The table lists 17 point defects in crystals that contain zinc with their change in volume per atom and distance to the site's neighbours, calculated with SevenNet-l3i5 in SevenNet 0.13.0.

| crystal | crystal structure | defect | change in volume (%) | mean distance to neighbours (Å) |
|---|---|---|---|---|
| ZnAg2SiO4 | Pc | Hg-doped, cell of 32 atoms | 2.3 | 2.27 |
| Mg2ZnO3 | P-6m2 | Cu-doped, cell of 48 atoms | -0.1 | 2.09 |
| MgZnO2 | P3m1 | 16.7% N, +2.4% biaxial strain in the (0001) plane | -0.4 | 2.03 |
| Zn3HgS4 | P3m1 | 5.56% Au | 0.7 | 2.52 |
| MgZnCdO3 | Cmc2_1 | 8.33% N | 0.2 | 2.06 |
| Zn3Cd2S5 | R3m | 20% Sb | 5.1 | 2.83 |
| MgZnS2 | P-4m2 | Cl-doped, +1.5% biaxial strain in the (001) plane, cell of 32 atoms | 1.1 | 2.62 |
| Mg3Zn2O5 | I4/mmm | 10% In | 2.2 | 2.20 |
| ZnCuO2 | P3m1 | 11.1% Bi | 2.7 | 2.24 |
| MgZn2In2O6 | R3m | 16.7% N | -0.5 | 2.11 |
| Zn2CdO3 | P3m1 | 8.33% N | -0.1 | 2.00 |
| ZnAl2Se4 | I-4 | Ge-doped, cell of 35 atoms | 0.3 | 2.46 |
| ZnS | P6_3mc | 16.7% Ga | 2.5 | 2.43 |
| ZnP2 | P2_1/c | 12.5% Ag | 1.4 | 2.49 |
| Zn3BeO4 | Cm | 8.33% Cu | -0.4 | 1.98 |
| MgZn3O4 | Pm | Al-doped, cell of 32 atoms | -0.7 | 1.81 |
| MgZnTe2 | P-4m2 | Ag-doped, cell of 32 atoms | 1.1 | 2.81 |

Where the change in volume per atom is larger, the distance to the site's neighbours is mostly larger too. Against the tendency, the distance to the site's neighbours of ZnCuO2 with 11.1% Bi is smaller than that of Cl-doped MgZnS2 (2.24 Å against 2.62 Å), although ZnCuO2 with 11.1% Bi has the larger change in volume per atom (2.7 % against 1.1 %). Averaged over the 4 crystals that contain sulfur, the change in volume per atom is 2.4 %. Over the remaining crystals it is 0.6 %.